We have now completed PBE calculations in GPAW for 9 crystals of the CsCl type, and the table below gives the resulting density of states near the Fermi level, Fermi velocity and lattice parameter a for each of them.

```
crystal,DOS within 0.2 eV of the Fermi level (states/eV per atom),mean Fermi velocity (×10⁵ m/s),a (Å)
MnAl,0.98,2.7,2.9478
ZrV,1.37,3.5,3.3432
NbAg,0.87,3.5,3.3054
ScGa,0.46,4.1,3.3557
CdPd,0.41,7.8,3.2687
AlPd,0.32,10.4,3.0785
NaIn,0.52,10.5,3.7809
AgPb,0.37,10.9,3.6571
SnSb,0.60,12.6,3.7889
```

Among these crystals, SnSb has the largest lattice parameter a, at 3.7889 Å, while MnAl has the smallest, at 2.9478 Å. On the whole, crystals with a larger lattice parameter a also tend to have a higher Fermi velocity, although the trend is not without exceptions. Against this trend, ZrV combines a larger lattice parameter a than AlPd (3.3432 Å versus 3.0785 Å) with a Fermi velocity that is lower (3.5 ×10⁵ m/s versus 10.4 ×10⁵ m/s).